## Mean nearest-neighbour distances in a set of crystals of space group P3m1

Here we look at 17 crystals of space group P3m1. Their mean nearest-neighbour distances were calculated with PBE, using CP2K, and are given in the table. We did not need any calculation for the mean atomic mass, because it comes straight from the formula.

| crystal | mean atomic mass (u) | mean nearest-neighbour distance (Å) |
|---|---|---|
| Sr2In2SnPb | 121.80 | 3.15 |
| CdPb2SeS2 | 111.65 | 2.91 |
| GeSnPb4 | 170.02 | 2.90 |
| ZnCd2Te3 | 112.17 | 2.79 |
| CdHg2Se3 | 125.08 | 2.71 |
| Ta2CoCuSn2 | 120.30 | 2.64 |
| CsAu3PCl | 131.71 | 2.59 |
| Zn2HgTe2S | 103.10 | 2.57 |
| In6As5N | 89.79 | 2.56 |
| AlGaIn2As4 | 78.25 | 2.56 |
| Hf2NbCN2 | 81.65 | 2.22 |
| TiMoC | 51.94 | 2.12 |
| AlGaAsN | 46.41 | 2.11 |
| TaWC2 | 97.20 | 2.03 |
| YAlO3 | 32.78 | 1.97 |
| ZrSi5C6 | 25.31 | 1.92 |
| ScGaBN3 | 27.92 | 1.80 |

In general, the mean nearest-neighbour distance and the mean atomic mass go up together, although not in every case. This does not hold for CdPb2SeS2 and CsAu3PCl, though: the mean nearest-neighbour distance of CdPb2SeS2 is larger (2.91 Å compared with 2.59 Å), yet its mean atomic mass is lower than that of CsAu3PCl (111.65 u compared with 131.71 u). CdPb2SeS2 (2.91 Å) and GeSnPb4 (2.90 Å) hardly differ in mean nearest-neighbour distance. Their mean atomic masses, however, are 111.65 u and 170.02 u. The largest mean nearest-neighbour distance we found belongs to Sr2In2SnPb, at 3.15 Å. The smallest belongs to ScGaBN3, at 1.80 Å.

One limitation is that calculations like this say nothing about whether each crystal can be made. Some are so far only on paper.